### Table of band gaps for crystals that contain boron

This table contains calculated values of the band gaps for 7 crystals that contain boron. The calculations were made with PBE+D3 in CP2K. All structures had been relaxed with PBE before the values were calculated. Values of the mean atomic mass derive from the formula rather than from the calculations.

```
crystal           band gap (eV)  mean atomic mass (u)
In2BAs2P (I-4m2)          0.000                    70
GaBP2 (P3m1)              0.417                    36
AlBP2 (P3m1)              0.537                    25
Al2BAs2P (I-4m2)          0.862                    41
BSbP2 (P3m1)              0.000                    49
InBP2 (P3m1)              0.000                    47
AlB2N3 (R32)              0.867                    15
```

The series AlBP2 0.537 eV, GaBP2 0.417 eV, InBP2 0.000 eV follows one element down its group, and the band gap is lower at each step. A tendency is seen for the mean atomic mass to be lower in crystals whose band gap is larger. Al2BAs2P does not follow this tendency. Compared with GaBP2, it has the larger band gap (0.862 eV against 0.417 eV), but the higher mean atomic mass (41 u against 36 u).